The table below lists the density, formation energy and band gap of 21 crystals that contain zinc, all calculated with PBEsol in VASP.

| crystal | density (g/cm³) | formation energy (eV/atom) | band gap (eV) |
|---|---|---|---|
| ZnCd7S8 (Cm) | 4.8 | -0.63 | 1.09 |
| MgZn2Cd3Te6 (P3m1) | 5.4 | -0.44 | 0.83 |
| Mg3Zn4HgS8 (R3m) | 3.9 | -0.94 | 1.75 |
| Zn2SeS (R-3m) | 5.9 | -0.46 | 0.00 |
| ZnSi2SnO6 (C2/c) | 4.2 | -2.24 | 3.16 |
| Zn2SnTeSe2 (Imm2) | 6.7 | -0.31 | 0.00 |
| ZnInAuO4 (R3m) | 8.1 | -0.88 | 0.00 |
| ZnCdSi2Se6 (R3) | 5.4 | -0.37 | 0.44 |
| Ba2ZnSb2 (Ibam) | 5.6 | -0.89 | 0.26 |
| ZnNi12Ge3 (Im-3m) | 9.4 | -0.29 | 0.00 |
| Zn2SeS (I2_12_12_1) | 4.8 | -0.73 | 1.60 |
| V2Zn5In (C222) | 7.4 | 0.17 | 0.00 |
| CaZn3Cu2 (P6/mmm) | 6.3 | -0.21 | 0.00 |
| MgZnSi2Sb2As2 (C2) | 4.4 | -0.06 | 0.36 |
| Mg3Zn5CdSe9 (P31m) | 4.7 | -0.82 | 1.32 |
| MgZn2Se3 (Immm) | 5.7 | -0.67 | 0.00 |
| CsZn4AsN2 (P4/mmm) | 6.0 | 0.04 | 0.00 |
| Zn3Be3Se5S (P3m1) | 4.7 | -0.72 | 2.03 |
| TiZnI6 (R-3) | 5.6 | -0.79 | 0.38 |
| La2TiZnO6 (P4/mmm) | 6.7 | -2.97 | 0.00 |
| MgZnSiGeO6 (R3) | 5.1 | -2.27 | 3.58 |

There is a general tendency for the density to be lower in crystals whose band gap is larger. This is not without exceptions. MgZnSiGeO6, whose band gap of 3.58 eV is larger than that of MgZnSi2Sb2As2 (0.36 eV), has a density of 5.1 g/cm³, which is higher than the 4.4 g/cm³ of MgZnSi2Sb2As2.

Taken separately, the 6 crystals that contain magnesium average 4.9 g/cm³ in density, and the rest average 6.1 g/cm³. The density ranges from 3.9 g/cm³ for Mg3Zn4HgS8 up to 9.4 g/cm³ for ZnNi12Ge3.